### Crystals of three elements and their computed densities of states near the Fermi level

For 11 crystals of three elements, the following table gives the densities of states near the Fermi level. These values come from calculations with PBE, carried out in CP2K. The structures used here were not relaxed with the same method but had been relaxed beforehand with PBE+D3(BJ). The mean atomic mass requires no calculation of the crystal at all, since it follows from the formula.

```
crystal,mean atomic mass (u),DOS within 0.2 eV of the Fermi level (states/eV per atom)
ZrPt2Se6 (P-3m1),106,0.15
TaMoS4 (P-6m2),68,0.39
SrZrTe6 (Amm2),118,0.39
HfVSe4 (P2/m),91,0.43
TaMoS4 (Pm),68,0.44
HfMoSe4 (P2/m),98,0.59
NbPtSe4 (P2/m),101,0.61
ReTeSe (P6_3mc),131,0.81
TaBiTe4 (P-6m2),150,0.84
Nb3Se2S4 (P1),63,0.85
NbSeS (P6_3mc),68,0.91
```

The density of states near the Fermi level does not appear to follow the mean atomic mass in any clear way for these crystals. Averaged over the 3 crystals that contain niobium, the density of states near the Fermi level comes to 0.79 states/eV per atom. The remaining crystals give a mean of 0.51 states/eV per atom. The two ends of the table in density of states near the Fermi level are NbSeS, with 0.91 states/eV per atom, and ZrPt2Se6, with 0.15 states/eV per atom, the former having the highest density of states near the Fermi level and the latter the lowest density of states near the Fermi level.